# Calculated effective hole mass and minimum direct gap of crystals of four elements

In the following table, 9 crystals of four elements are compared by their effective hole mass and minimum direct gap, as calculated with vdW-DF-cx in SIESTA. For the relaxation of the structures, which was done first, PBE was used.

| crystal | structure | hole mass (mₑ) | minimum direct gap (eV) |
|---|---|---|---|
| Al2In2BN5 | R3m | 0.477 | 0.457 |
| Mg2TiSiO6 | Cm | 3.522 | 2.124 |
| Sr2CaTi2O7 | I4mm | 1.329 | 2.182 |
| Sr4NbAlO8 | C2/m | 2.829 | 2.542 |
| La2HfPbO6 | R-3 | 0.938 | 2.735 |
| CaSc2ZrO6 | R32 | 0.814 | 3.145 |
| Sr2CaZr2O7 | I4mm | 1.367 | 3.326 |
| Sr2CaHf2O7 | I4mm | 1.367 | 3.805 |
| LaYTa2O8 | P2 | 2.286 | 4.097 |

Among these crystals, LaYTa2O8 shows the largest minimum direct gap (4.097 eV), while Al2In2BN5 shows the smallest (0.457 eV). For the crystals listed, the minimum direct gap varies without any clear dependence on the effective hole mass. In the series Sr2CaTi2O7 2.182 eV, Sr2CaZr2O7 3.326 eV, Sr2CaHf2O7 3.805 eV, where one element is replaced by the next one down in the same group, the minimum direct gap rises at each step.